## Computed band gaps of selected crystals of space group Pm

I calculated the band gaps for 16 crystals of space group Pm with HSE06, using VASP 6.6.1, and list the results below. Before these calculations, I relaxed all structures with PBE. The mean atomic mass column comes from the formula alone, not from the calculations.

| crystal | mean atomic mass (u) | band gap (eV) |
|---|---|---|
| TaNbS5 | 62 | 0.000 |
| Ge3SnTe2Se2 | 94 | 0.664 |
| ZnCd2HgTe2Se2 | 113 | 0.793 |
| Cd5HgTe3S3 | 103 | 0.894 |
| Mn2Cd4Te3Se3 | 98 | 1.269 |
| Sc3BiTe4Se2 | 101 | 1.643 |
| YAlGa3In3N8 | 49 | 1.673 |
| AlInAsP | 62 | 1.719 |
| Si5SnC6 | 28 | 1.760 |
| TaVO5 | 45 | 1.843 |
| HfSi5C6 | 33 | 2.032 |
| TaV2SbO10 | 40 | 2.837 |
| Mg2Zn2SeS3 | 44 | 3.103 |
| K2PH4N | 16 | 3.197 |
| ScAl2InN4 | 34 | 3.301 |
| Al3BN4 | 18 | 5.512 |

The band gap is largest for Al3BN4 and smallest for TaNbS5. As a rule, a higher mean atomic mass goes with a smaller band gap here, with some exceptions. Mg2Zn2SeS3 and Si5SnC6 go against this: Mg2Zn2SeS3 has the higher mean atomic mass of the two (44 u against 28 u), yet its band gap is larger (3.103 eV against 1.760 eV). There is a further exception in my results. For Sc3BiTe4Se2 I obtain a mean atomic mass of 101 u and a band gap of 1.643 eV, whereas for TaNbS5 the values are 62 u and 0.000 eV. So Sc3BiTe4Se2 has the higher mean atomic mass, yet its band gap is larger than that of TaNbS5. Mean band gap: 3.421 eV for the 4 crystals that contain nitrogen, 1.546 eV for the rest. Some of these crystals exist only on paper, and calculations of this kind do not show which of them can be made.